# Data on densities for crystals that contain gallium

The table lists densities for 12 crystals that contain gallium, calculated with r2SCAN in GPAW 26.7.0. Unlike the other quantities, the mean atomic mass requires no calculation beyond the formula.

```
crystal      structure  density (g/cm³)  mean atomic mass (u)
AlGa2P3          I-4m2              3.5                 43.23
AlGaCu2S4        P-3m1              3.9                 44.00
GaAl3As4          Amm2              4.1                 56.29
VGaFe2         Heusler              8.4                 58.09
Al3GaSbAs3          Pm              4.2                 62.15
Ga5InAs3P3          Cm              4.8                 65.09
Al3GaSb3As        Amm2              4.4                 73.86
Al5GaSb6            Cm              4.4                 77.93
Ga3InSbAs3          Cm              5.4                 83.81
TaNbGa6         P4/mmm              9.2                 86.52
GaMo3            Pm-3n              9.8                 89.39
GaIn3Te2Se2         C2              5.7                103.42
```

The table shows a tendency for the density to be higher in crystals whose mean atomic mass is higher. The tendency does not hold in every case. Compare Al5GaSb6 and VGaFe2: the former has the higher mean atomic mass (77.93 u against 58.09 u), but its density is lower (4.4 g/cm³ against 8.4 g/cm³). That Al5GaSb6 is less dense than VGaFe2 despite heavier atoms is due to the volume per atom, which is 29.3 Å³ in Al5GaSb6 and 11.5 Å³ in VGaFe2. GaIn3Te2Se2 and TaNbGa6 also depart from the tendency. GaIn3Te2Se2 has the higher mean atomic mass (103.42 u vs. 86.52 u) but the lower density (5.7 g/cm³ vs. 9.2 g/cm³). GaIn3Te2Se2 is less dense than TaNbGa6 although its atoms are heavier. The reason is the volume per atom: 30.3 Å³ for GaIn3Te2Se2 against 15.7 Å³ for TaNbGa6. The highest density in the table belongs to GaMo3 (9.8 g/cm³), the lowest density to AlGa2P3 (3.5 g/cm³).